Below are mean nearest-neighbour distance and energy above the bulk of 13 single layers, all computed with rVV10 using the unnamed plane-wave code.

```
crystal,mean nearest-neighbour distance (Å),energy above the bulk (J/m²)
AlN,1.8066,0.519
CoMoTeO6,1.8741,0.574
Ge4NClF4,1.9991,0.307
SnPbO2,2.2530,0.477
SnPb3O4,2.2929,0.479
SnPb5O6,2.3011,0.467
Zn2In2S5,2.4247,0.767
Sn2AsPCl2,2.4442,0.329
NbSnSeS3,2.5018,0.365
MoTeS,2.5342,0.428
GaIn5Se6,2.6450,0.322
CdPbTe2,2.9305,0.817
GeSnSb4Te8,3.0218,0.461
```

With 0.817 J/m², CdPbTe2 tops the table in energy above the bulk. At the bottom is Ge4NClF4, with 0.307 J/m². Here the mean nearest-neighbour distance and the energy above the bulk are not clearly related. The mean nearest-neighbour distance of Zn2In2S5 (2.4247 Å) is close to that of Sn2AsPCl2 (2.4442 Å), while the energies above the bulk differ clearly (0.767 J/m² and 0.329 J/m²).